Table: lattice parameter c, band gap, volume per atom and lattice parameter b for crystals of space group Pna2_1 that contain nitrogen

For 8 crystals of space group Pna2_1 that contain nitrogen we calculated the lattice parameter c, band gap, volume per atom and lattice parameter b with PBE in Quantum ESPRESSO 7.5, and the results are in the table below.

| crystal | c (Å) | band gap (eV) | volume per atom (Å³) | b (Å) |
|---|---|---|---|---|
| ScInN2 | 5.57 | 1.98 | 15.261 | 7.105 |
| MgGeN2 | 5.23 | 2.63 | 12.097 | 6.666 |
| ScGaN2 | 5.23 | 3.21 | 13.059 | 6.829 |
| MnSiN2 | 5.11 | 1.53 | 10.753 | 6.427 |
| ZnSiN2 | 5.07 | 3.22 | 10.550 | 6.305 |
| ScAlN2 | 5.03 | 3.05 | 12.351 | 6.787 |
| MgSiN2 | 5.03 | 4.01 | 10.861 | 6.501 |
| ScBN2 | 4.63 | 1.82 | 9.284 | 6.410 |

- On the whole, the lattice parameter b and the volume per atom go up together: a larger lattice parameter b tends to come with a larger volume per atom.
- ScBN2 and ZnSiN2 go the other way. Although the lattice parameter b of ScBN2 (6.410 Å) is larger than that of ZnSiN2 (6.305 Å), the volume per atom of ScBN2 (9.284 Å³) is smaller than that of ZnSiN2 (10.550 Å³).
- Here is a series where one element moves down its group: ScBN2 9.284 Å³, ScAlN2 12.351 Å³, ScGaN2 13.059 Å³, ScInN2 15.261 Å³. The volume per atom rises at every step.
- The 3 crystals that contain silicon have a mean volume per atom of 10.721 Å³, the others one of 12.410 Å³.